Computed band gaps for crystals that contain oxygen

Using r2SCAN in GPAW 26.7.0, band gaps were calculated for 8 crystals that contain oxygen, and the table gives the results. The mean atomic mass is not a result of the calculations but follows directly from the formula.

| crystal | band gap (eV) | mean atomic mass (u) |
|---|---|---|
| SiGeO4 (P6_3) | 5.2 | 27.5 |
| HfTi2GeO8 (P2) | 3.2 | 39.6 |
| ZnCdCu2O4 (Pm) | 0.0 | 46.1 |
| Y4Zr3HfO14 (R-3m) | 3.5 | 46.9 |
| SnO2 (Fddd) | 2.7 | 50.2 |
| HfWO4 (Pmmm) | 0.0 | 71.1 |
| CuPtO2 (R-3m) | 0.0 | 72.7 |
| In4TeSeO4 (Cmmm) | 0.0 | 73.0 |

For ZnCdCu2O4 and Y4Zr3HfO14, similar values of mean atomic mass, 46.1 u and 46.9 u, come with distinct values of band gap, 0.0 eV and 3.5 eV. On the whole, the crystals with a higher mean atomic mass are those with a smaller band gap, with some exceptions. Against the trend, the band gap of SnO2 (2.7 eV) is larger than that of ZnCdCu2O4 (0.0 eV), even though the mean atomic mass of SnO2 is higher, 50.2 u against 46.1 u.